**Results for crystals that contain phosphorus: band gap, volume per atom and density**

This table collects calculated band gap, volume per atom and density for 18 crystals that contain phosphorus, obtained with r2SCAN-L in VASP 6.6.1.

| crystal | structure | band gap (eV) | volume per atom (Å³) | density (g/cm³) |
|---|---|---|---|---|
| CdSnAsP | R3m | 0.00 | 27.420 | 5.103 |
| MgGeAsP | I2_12_12_1 | 1.49 | 23.295 | 3.615 |
| GeSnP2 | I-42d | 0.00 | 22.869 | 4.598 |
| MgGeP2 | I-42d | 1.69 | 21.950 | 3.005 |
| AlGa2InP4 | P-42m | 1.65 | 21.578 | 3.897 |
| Cu3P | ReO3 type | 0.66 | 20.884 | 4.405 |
| AlP | zinc blende | 1.86 | 20.295 | 2.371 |
| In4PN3 | P3m1 | 0.00 | 17.974 | 6.147 |
| AlP | WC type | 0.00 | 16.567 | 2.904 |
| AlP | NiAs type | 0.00 | 15.872 | 3.032 |
| MoP | NiAs type | 0.00 | 14.626 | 7.205 |
| CrMoP2 | P-6m2 | 0.00 | 13.513 | 6.448 |
| CrMoP2 | P-3m1 | 0.00 | 13.509 | 6.450 |
| PNO | I2_12_12_1 | 5.40 | 12.341 | 2.735 |
| CrP | NiAs type | 0.00 | 12.327 | 5.588 |
| W3PN2 | R32 | 0.00 | 12.043 | 14.030 |
| BP | wurtzite | 1.27 | 11.674 | 2.972 |
| CuPN2 | I-42d | 1.99 | 9.645 | 5.274 |

No clear tendency links the density of these crystals to their volume per atom. The workflow computes density as mean atomic mass over volume per atom. For mass in u and volume in Å³, the factor 1.6605 converts the result to g/cm³. The largest volume per atom in the table belongs to CdSnAsP (27.420 Å³), the smallest to CuPN2 (9.645 Å³). Almost the same density (3.005 g/cm³ for MgGeP2, 2.972 g/cm³ for BP) goes with a clearly different volume per atom (21.950 Å³ against 11.674 Å³). The 3 crystals that contain germanium have a mean volume per atom of 22.705 Å³, the others a mean of 16.018 Å³.